The band gaps given here for 15 crystals that contain zinc were calculated, with DD-RSH-CAM as the method and the unnamed code as the code. The relaxation of the structures was carried out with r2SCAN, before the calculations reported here. The mean atomic mass is not a result of the calculations. It follows directly from the formula.

```
crystal         structure  mean atomic mass (u)  band gap (eV)
ZnCd2C3N6            C2/m                  34.2            4.6
SrZn2O3              Immm                  44.4            4.5
ZrZnN2               P3m1                  46.2            3.5
Zn3BeSeS3             R3m                  47.5            4.1
MgZnGaAgS4            I-4                  49.4            3.7
ZnGeP2              I-42d                  50.0            1.9
Zn2GaAgS4           I-42m                  54.6            3.3
HfZnO3                R-3                  58.4            7.1
Zn3Be3TeSe5            Cm                  62.1            3.3
ZnBeTeSe               P1                  70.2            2.9
Zn3HgSeS3             R3m                  71.5            2.5
Zn3Be3Te4Se2           P1                  74.3            3.0
ZnBeTe2               R3m                  82.4            2.8
ZnTe          zinc blende                  96.5            2.6
ZnPbTe2             P-4m2                 131.9            0.8
```

As a rule, the band gap tends to be smaller where the mean atomic mass is higher. An example that does not fit is HfZnO3, whose mean atomic mass (58.4 u) is higher than that of ZrZnN2 (46.2 u), although its band gap (7.1 eV) is larger than that of ZrZnN2 (3.5 eV). The band gap ranges from 0.8 eV for ZnPbTe2 to 7.1 eV for HfZnO3.

Keep in mind that a calculation like this cannot tell whether each of these crystals can be made, and some are known only on paper.